We calculated the maximum zone-centre phonon frequency without LO shift, Young's modulus, longitudinal speed of sound and Debye temperature of 7 crystals of space group C2 with PBEsol in the unnamed code, and the table collects the results.

```json
[
  {"crystal": "In2Ag2TeSe3", "max. phonon at Γ, no LO shift (cm⁻¹)": 200, "Young's modulus (GPa)": 39, "longitudinal speed of sound (km/s)": 3.46, "elastic Debye temperature (K)": 171},
  {"crystal": "Zr2SnO6", "max. phonon at Γ, no LO shift (cm⁻¹)": 912, "Young's modulus (GPa)": 14, "longitudinal speed of sound (km/s)": 2.12, "elastic Debye temperature (K)": 174},
  {"crystal": "In2Ag2SeS3", "max. phonon at Γ, no LO shift (cm⁻¹)": 308, "Young's modulus (GPa)": 43, "longitudinal speed of sound (km/s)": 3.93, "elastic Debye temperature (K)": 200},
  {"crystal": "Ag5Sn", "max. phonon at Γ, no LO shift (cm⁻¹)": 167, "Young's modulus (GPa)": 77, "longitudinal speed of sound (km/s)": 3.74, "elastic Debye temperature (K)": 212},
  {"crystal": "Sn2CO6", "max. phonon at Γ, no LO shift (cm⁻¹)": 1025, "Young's modulus (GPa)": 38, "longitudinal speed of sound (km/s)": 3.09, "elastic Debye temperature (K)": 241},
  {"crystal": "Li2Al2SeS3", "max. phonon at Γ, no LO shift (cm⁻¹)": 430, "Young's modulus (GPa)": 53, "longitudinal speed of sound (km/s)": 5.40, "elastic Debye temperature (K)": 348},
  {"crystal": "YTiTa2O8", "max. phonon at Γ, no LO shift (cm⁻¹)": 785, "Young's modulus (GPa)": 171, "longitudinal speed of sound (km/s)": 5.80, "elastic Debye temperature (K)": 430}
]
```

Crystals with a higher longitudinal speed of sound mostly have a higher Young's modulus as well. For In2Ag2SeS3 and Ag5Sn, the longitudinal speed of sound is 3.93 km/s and 3.74 km/s, and the Young's modulus is 43 GPa and 77 GPa. Here the crystal with the higher longitudinal speed of sound has the lower Young's modulus, against the tendency. Of all entries, YTiTa2O8 has the highest longitudinal speed of sound (5.80 km/s) and Zr2SnO6 has the lowest (2.12 km/s).